# Crystals of space group Pmmn: density and mean nearest-neighbour distance

The density and mean nearest-neighbour distance were calculated for 8 crystals of space group Pmmn. The method is PET-OMat-S. The program is UPET. The mean atomic mass is not a calculated result. It follows from the formula.

```
crystal  mean atomic mass (u)  density (g/cm³)  mean nearest-neighbour distance (Å)
Cu3Sn                   77.34              8.9                                 2.62
LiSbSe2                 71.66              5.0                                 2.76
FeNi                    57.27              8.5                                 2.47
GaSb                    95.74              6.6                                 2.90
GaSbP2                  63.36              5.3                                 2.64
Pd3Sn                  109.49             11.1                                 2.81
AgPd                   107.15             10.8                                 2.81
Sn                     118.71              7.1                                 3.29
```

The largest value of the mean nearest-neighbour distance is 3.29 Å, for Sn. The smallest is 2.47 Å, for FeNi. Crystals with a larger mean nearest-neighbour distance mostly have a higher mean atomic mass. The tendency does not hold for GaSb and Pd3Sn. The mean nearest-neighbour distance of GaSb is larger (2.90 Å, against 2.81 Å for Pd3Sn). Its mean atomic mass is lower (95.74 u, against 109.49 u).